Crystals of space group P2_1/m and their lattice parameter a and lattice parameter b

This table covers 6 crystals of space group P2_1/m. It gives their lattice parameter a and lattice parameter b, calculated with r2SCAN+SOC. The program was the unnamed code.

\begin{tabular}{lrr}
\hline
crystal & a (Å) & b (Å) \\
\hline
YSc2N3 & 5.6943 & 3.278 \\
HfTi2N3 & 5.3346 & 3.073 \\
YGa2N3 & 5.7099 & 3.170 \\
Pd4SiGe3 & 5.7368 & 3.521 \\
Th2BrN2Cl & 7.3542 & 4.093 \\
YAl2N3 & 5.6598 & 3.047 \\
\hline
\end{tabular}

- The lattice parameter b and the lattice parameter a tend to rise together. A larger lattice parameter b usually comes with a larger lattice parameter a.
- Compare YSc2N3 and YGa2N3. The lattice parameter b of YSc2N3 is larger: 3.278 Å against 3.170 Å. But its lattice parameter a is smaller: 5.6943 Å against 5.7099 Å.
- The lattice parameter a is largest for Th2BrN2Cl, 7.3542 Å, and smallest for HfTi2N3, 5.3346 Å.